Computed volume per atom, formation energy and density for crystals of space group P6_3

The table below lists the volume per atom, formation energy and density of 6 crystals of space group P6_3, calculated with MACE-MPA-0 in MACE. The mean atomic mass follows from the chemical formula, so it does not depend on the calculations.

```
crystal    volume per atom (Å³)  formation energy (eV/atom)  density (g/cm³)  mean atomic mass (u)
RbAlGeO4                 16.718                      -2.423             3.53                 35.58
CsLiSO4                  17.053                      -2.055             3.28                 33.70
RbInSiO4                 18.049                      -2.307             3.84                 41.77
RbGaSiO4                 16.197                      -2.496             3.62                 35.32
La3AgSiS7                23.242                      -1.623             4.63                 64.76
RbAlSiO4                 15.704                      -2.941             3.09                 29.22
```

A crystal with a higher mean atomic mass usually also has a higher density, with some exceptions. The comparison of RbAlGeO4 with RbGaSiO4 departs from the trend: the mean atomic mass is 35.58 u for RbAlGeO4 and 35.32 u for RbGaSiO4, but the density is 3.53 g/cm³ and 3.62 g/cm³, so RbAlGeO4 has the lower value. The density rises steadily along the series RbAlSiO4 3.09 g/cm³, RbGaSiO4 3.62 g/cm³, RbInSiO4 3.84 g/cm³, in which one element descends its group of the periodic table. The highest density in the table belongs to La3AgSiS7 (4.63 g/cm³), the lowest to RbAlSiO4 (3.09 g/cm³).